Worked example: effective electron mass and minimum direct gap of crystals that contain nitrogen

In this example, 8 crystals that contain nitrogen are compared. Their effective electron mass and minimum direct gap were calculated with HSE06+D3(BJ), using the unnamed code. For the relaxation of the crystal structures, which was done before these calculations, r2SCAN+D3(BJ) had been used.

\begin{tabular}{lrrr}
\hline
crystal & structure & electron mass (mₑ) & minimum direct gap (eV) \\
\hline
H4C9SN2 & C2/m & 1.539 & 1.70 \\
NiH12C12N2Cl4 & P-1 & 1.112 & 2.34 \\
PdH12C12N2Cl4 & P-1 & 1.031 & 2.42 \\
H3C4S2NO & P-1 & 0.985 & 1.91 \\
PtH12C12N2Cl4 & P-1 & 0.947 & 2.03 \\
AgC2N3 & Cmcm & 0.413 & 4.42 \\
CuC2N3 & Cmcm & 0.382 & 3.65 \\
AuC2N3 & Cmcm & 0.269 & 3.17 \\
\hline
\end{tabular}

When the crystals are compared in pairs, the one with the larger effective electron mass usually has the smaller minimum direct gap. Not all crystals follow the trend, as NiH12C12N2Cl4 and H3C4S2NO show. The effective electron mass is larger for NiH12C12N2Cl4 (1.112 mₑ versus 0.985 mₑ), but the minimum direct gap of NiH12C12N2Cl4, 2.34 eV, is larger than that of H3C4S2NO, 1.91 eV.

A further exception is found for PdH12C12N2Cl4 and PtH12C12N2Cl4. The larger effective electron mass is held by PdH12C12N2Cl4 (1.031 mₑ against 0.947 mₑ), yet its minimum direct gap is larger: 2.42 eV compared with 2.03 eV for PtH12C12N2Cl4. For the 5 crystals that contain hydrogen, the effective electron mass averages 1.123 mₑ. The remaining crystals average 0.355 mₑ. The smallest effective electron mass in this set, 0.269 mₑ, belongs to AuC2N3, and the largest effective electron mass, 1.539 mₑ, belongs to H4C9SN2. A single element is replaced by the next one down its group in the series NiH12C12N2Cl4 1.112 mₑ, PdH12C12N2Cl4 1.031 mₑ, PtH12C12N2Cl4 0.947 mₑ. At each step, the effective electron mass falls.

Calculations like these are not able to show that every one of these crystals can be made. A number of them exist only on paper.